Crystals of space group I4mm compared by band gaps

The table lists band gaps for 8 crystals of space group I4mm, calculated with HSEsol in VASP. The calculations use structures relaxed previously with PBEsol. Mean atomic masses come from the chemical formulas, not from the calculations.

| crystal | band gap (eV) | mean atomic mass (u) |
|---|---|---|
| HgSnPb3S5 | 0.0 | 110.1 |
| HfTiSn2Pb4O12 | 3.4 | 74.2 |
| BaSrTiO4 | 3.4 | 48.1 |
| CdSnPb3S5 | 0.5 | 101.3 |
| HfTiPb2O6 | 3.4 | 73.7 |
| HfTiSn2O6 | 2.3 | 56.0 |
| KLaTiO4 | 3.4 | 41.4 |
| ZnSnPb3S5 | 0.8 | 96.6 |

In this table, a larger band gap usually comes with a lower mean atomic mass. The tendency fails for HfTiSn2Pb4O12 compared with HfTiSn2O6. Its band gap is larger (3.4 eV against 2.3 eV), but its mean atomic mass is higher (74.2 u against 56.0 u). Mean band gap: 0.4 eV for the 3 crystals that contain sulfur, 3.2 eV for the remaining ones. In the series ZnSnPb3S5 0.8 eV, CdSnPb3S5 0.5 eV, HgSnPb3S5 0.0 eV, where one element moves down its group, the band gap falls at each step.